Work function and density of states near the Fermi level for a set of films with (11-20) faces

This table holds calculated values of the work function and density of states near the Fermi level for 7 films with (11-20) faces. All calculations used rSCAN and were run in GPAW. The crystal structures were relaxed beforehand with PBEsol, a different method from the one used for these values.

```
crystal           crystal structure   film  work function (eV)  DOS within 0.2 eV of the Fermi level (states/eV per atom)
Cu2SeBr(11-20)                  R3m  5.8 Å                5.87                                                       0.94
AlB2(11-20)                  P6/mmm  7.5 Å                4.98                                                       0.16
TiNbC2(11-20)                  R-3m  6.2 Å                3.96                                                       0.52
CdSnAs2(11-20)                 R-3m  7.9 Å                4.82                                                       0.44
AlWN2(11-20)                   P3m1  8.9 Å                3.67                                                       0.25
TaB2(11-20)                  P6/mmm  9.3 Å                4.84                                                       0.27
Co2NiSiGe(11-20)               P3m1  3.8 Å                4.83                                                       0.93
```

For these crystals, knowing the work function tells you little about the density of states near the Fermi level. The density of states near the Fermi level ranges from 0.16 states/eV per atom for AlB2(11-20) to 0.94 states/eV per atom for Cu2SeBr(11-20). Although the work function of CdSnAs2(11-20) (4.82 eV) is close to that of Co2NiSiGe(11-20) (4.83 eV), their density of states near the Fermi level differs clearly, 0.44 states/eV per atom for CdSnAs2(11-20) and 0.93 states/eV per atom for Co2NiSiGe(11-20).